Computed values of electron affinity, surface energy, ionisation energy and mean nearest-neighbour distance for films that contain tin

The table below lists the electron affinity, surface energy, ionisation energy and mean nearest-neighbour distance of 9 films that contain tin, as calculated with PBE in VASP.

```
crystal             crystal structure    film  electron affinity (eV)  surface energy (J/m²)  ionisation energy (eV)  mean nearest-neighbour distance (Å)
ZnSnO3(0001)                      R-3  14.3 Å                   5.122                    0.3                    6.83                               2.0206
Sn2Pb3Se3S2(11-20)               R-3m   6.4 Å                   3.955                    0.4                    4.24                               2.7296
HfSnS4(110)                    I4_1/a   6.6 Å                   5.400                    0.5                    5.52                               2.4535
Cs2SnI4Br2(110)                  Imm2   6.9 Å                   4.895                    0.0                    5.81                               3.0252
SnPb4Se5(11-20)                  R-3m   6.6 Å                   3.974                    0.4                    4.04                               2.8214
SnS2(001)                       Fd-3m  10.5 Å                   5.105                    0.3                    6.00                               2.5479
Mg2SiSnN4(100)                    I-4   9.5 Å                   5.302                    2.8                    5.33                               1.8734
GeSnO4(100)                      Cmmm  13.1 Å                   7.240                    0.9                    7.93                               1.9292
Ba2SnO4(001)                   I4/mmm  20.2 Å                   1.393                    0.5                    3.67                               2.2782
```

- As a rule, those crystals whose ionisation energy is higher also have an electron affinity that is larger.
- An exception is ZnSnO3(0001) compared with HfSnS4(110). Its ionisation energy is higher: 6.83 eV versus 5.52 eV. Its electron affinity is smaller: 5.122 eV versus 5.400 eV.
- The extremes of the electron affinity in this set are GeSnO4(100), at 7.240 eV, and Ba2SnO4(001), at 1.393 eV, the former being the largest and the latter the smallest.